### Effective electron mass and minimum direct gap across crystals of space group R32 that contain oxygen

This page collects 6 crystals of space group R32 that contain oxygen together with their effective electron mass and minimum direct gap, which we calculated with r2SCAN+rVV10 using VASP 6.6.1. These calculations start from structures that had already been relaxed with r2SCAN. The mean atomic mass is included for reference and is fixed by the formula, not by any calculation.

<table>
<tr><th>crystal</th><th>mean atomic mass (u)</th><th>electron mass (mₑ)</th><th>minimum direct gap (eV)</th></tr>
<tr><td>ScInO3</td><td>41.6</td><td>0.36</td><td>3.707</td></tr>
<tr><td>ZnSnO3</td><td>46.4</td><td>0.21</td><td>1.862</td></tr>
<tr><td>CdSnO3</td><td>55.8</td><td>0.18</td><td>1.180</td></tr>
<tr><td>ScGaO3</td><td>32.5</td><td>0.47</td><td>4.562</td></tr>
<tr><td>ScAlO3</td><td>24.0</td><td>1.97</td><td>5.041</td></tr>
<tr><td>MgSnO3</td><td>38.2</td><td>0.29</td><td>3.059</td></tr>
</table>

The largest minimum direct gap in the table belongs to ScAlO3 (5.041 eV), and the smallest to CdSnO3 (1.180 eV). Ranking the crystals by effective electron mass gives the same ranking as by minimum direct gap, all the way through. Splitting the table helps here: the 3 crystals that contain tin reach a mean minimum direct gap of 2.034 eV, and the remaining ones 4.437 eV.